Calculated values of defect formation energy and maximum shift of a host atom for a set of point defects in crystals that contain arsenic

This table collects 17 point defects in crystals that contain arsenic. Their defect formation energy and maximum shift of a host atom were calculated with UPET 0.3.1 at the PET-MAD-S 1.6 level.

| crystal | crystal structure | defect | defect formation energy (eV) | max. shift of a host atom (Å) |
|---|---|---|---|---|
| B5As2N3 | R3m | B-on-As antisite (site 2 of 2), cell of 40 atoms | -1.5 | 0.256 |
| Mg2Sn2As3 | R3m | Mg-on-Sn antisite (6-fold site), cell of 28 atoms | -1.3 | 0.175 |
| Mg3Cu3As4 | P-43m | Mg-on-Cu antisite, cell of 40 atoms | -0.8 | 0.331 |
| GaIn4AsP4 | R3m | As-on-P antisite (site 1 of 4), cell of 30 atoms | 0.0 | 0.071 |
| SrPd2AsP | I4mm | As-on-P antisite, cell of 25 atoms | 0.1 | 0.148 |
| Tl3AsSe3 | R3m | Tl interstitial, cell of 29 atoms | 0.4 | 0.611 |
| InMo6As | Pm-3 | H interstitial, cell of 33 atoms | 0.6 | 0.119 |
| GaAs | Pa-3 | Ga-on-As antisite, cell of 32 atoms | 0.8 | 0.240 |
| In3AsN2 | P6_3mc | N vacancy (site 2 of 2), cell of 35 atoms | 1.3 | 0.179 |
| ZrHfSbAs | P6_3mc | Sb-on-As antisite, cell of 32 atoms | 1.6 | 0.161 |
| TlPd5As | P4/mmm | Tl-on-Pd antisite (12-fold site), cell of 28 atoms | 1.7 | 0.142 |
| Ga2In2SbAs3 | R3m | As-on-In antisite (next to 3 As and 1 Sb), cell of 32 atoms | 1.7 | 0.059 |
| In4As3P | Pmm2 | In interstitial, cell of 33 atoms | 2.2 | 0.237 |
| In2AsP | I-42d | In-on-As antisite, cell of 32 atoms | 2.5 | 0.126 |
| Ga5BAs6 | Pmm2 | B-on-As antisite (site 1 of 4), cell of 24 atoms | 2.5 | 0.372 |
| BiAs | R3m | B interstitial, cell of 33 atoms | 2.7 | 0.932 |
| BaRu2As2 | I4/mmm | Ba interstitial, cell of 26 atoms | 4.1 | 0.907 |

The defect formation energy does not follow the maximum shift of a host atom in any obvious pattern within this set. Averaged over the 6 crystals that contain indium, the maximum shift of a host atom is 0.132 Å. For the remaining crystals it is 0.389 Å. Defect energies are given for neutral defects, with atoms exchanged with the pure elements.